I computed the distance to the site's neighbours and change in volume per atom of 13 point defects in crystals that contain rhodium at the PBEsol level with the unnamed code, and the table below summarizes the values.

\begin{tabular}{lrrrr}
\hline
crystal & crystal structure & defect & mean distance to neighbours (Å) & change in volume (\%) \\
\hline
LaRh3B & Pm-3m & N-doped, cell of 40 atoms & 2.075 & -0.21 \\
MgRh6As4 & P-6m2 & Fe-doped, cell of 33 atoms & 2.346 & -0.84 \\
AlRh & CsCl type & 12.5\% Pt & 2.603 & 1.19 \\
Rh3Si2 & P-3m1 & Co-doped, cell of 30 atoms & 2.612 & -0.97 \\
CoRh & WC type & 8.33\% Ni, +2\% biaxial strain in the (0001) plane & 2.620 & 0.04 \\
LaRhSi3 & I4mm & Ga-doped, cell of 25 atoms & 2.625 & 0.68 \\
CrRh3 & Cu3Au type & 16.7\% Pt & 2.658 & 1.59 \\
HfRh3 & Cu3Au type & Ti-doped, cell of 32 atoms & 2.708 & -0.85 \\
Rh2Sn & Pnma & 12.5\% In & 2.751 & -0.15 \\
Al6CuRh & P4/mmm & Fe-doped, cell of 32 atoms & 2.788 & -1.31 \\
Rh3Pb2S2 & R-3m & In-doped, cell of 28 atoms & 2.791 & -0.75 \\
ThAlRh & P-62m & 16.7\% Zn & 2.793 & -0.39 \\
RhSn2 & I4/mcm & In-doped, cell of 24 atoms & 3.210 & -0.09 \\
\hline
\end{tabular}

For these crystals, knowing the change in volume per atom says little about the distance to the site's neighbours. The smallest distance to the site's neighbours in this set is that of N-doped LaRh3B (2.075 Å), and the largest is that of In-doped RhSn2 (3.210 Å).